For 13 crystals of space group P-3m1 that contain tin the table gives electron–phonon coupling constant and Young's modulus, each value calculated at the PBEsol level with the unnamed code.

```
crystal     electron–phonon coupling λ  Young's modulus (GPa)
AgAuPd2Sn2                       0.608                     71
AgAuSn2                          0.494                     60
NiPdSn2                          0.341                    116
CuPdSn2                          0.365                     94
PdPtSn2                          0.381                    109
AuRhSn2                          0.432                    104
Ag2AuSn                          0.511                     63
AgPdSn2                          0.443                     65
Y3Mg2Sn                          0.287                     72
NiAgSn2                          0.319                    100
CuAgSn2                          0.388                     80
CuAuSn2                          0.387                     86
CoAuSn2                          0.313                    127
```

If you sort by electron–phonon coupling constant, the Young's moduli tend to drop as you go, so a larger electron–phonon coupling constant mostly goes with a lower Young's modulus. The tendency does not hold for every pair. PdPtSn2 has the larger electron–phonon coupling constant (0.381 against 0.287 for Y3Mg2Sn), yet its Young's modulus of 109 GPa is higher than that of Y3Mg2Sn, at 72 GPa.